For 10 crystals that contain phosphorus, the minimum direct gaps shown below come from calculations with LDA, run in FLEUR. Before these calculations, the crystal structures had been relaxed with PBEsol. Of all the numbers in the table, only the mean atomic mass is fixed by the formula instead of calculated.

```
crystal	structure	mean atomic mass (u)	minimum direct gap (eV)
BPO4	I-4	17.6	7.39
In2BP3	Imm2	55.6	0.46
Al2InP3	Imm2	43.6	1.54
Al2BP3	Imm2	26.3	0.98
SrIn2P2	P6_3/mmc	75.8	0.20
GaBP2	P3m1	35.6	1.01
Ca3PCl3	Pm-3m	36.8	1.55
B2PN	P3m1	16.7	1.03
Ga2BP3	Imm2	40.5	1.02
RuP2	Pnnm	54.3	0.97
```

BPO4 tops the list for minimum direct gap with 7.39 eV, while SrIn2P2 comes last with 0.20 eV. As a rule, the mean atomic mass falls as the minimum direct gap rises in this table. Al2InP3 and Al2BP3 go against this tendency. Al2InP3 has the larger minimum direct gap (1.54 eV against 0.98 eV), yet its mean atomic mass is higher than that of Al2BP3: 43.6 u compared with 26.3 u. Ca3PCl3 and B2PN break the pattern too: Ca3PCl3 has the larger minimum direct gap of the two (1.55 eV against 1.03 eV), yet its mean atomic mass of 36.8 u is higher than the 16.7 u of B2PN. Although Al2BP3 and RuP2 share nearly the same minimum direct gap (0.98 eV and 0.97 eV), they differ clearly in mean atomic mass, with 26.3 u and 54.3 u. In the series Al2BP3 0.98 eV, Ga2BP3 1.02 eV, In2BP3 0.46 eV, only one element changes, moving down its group, yet the minimum direct gap neither rises nor falls all the way.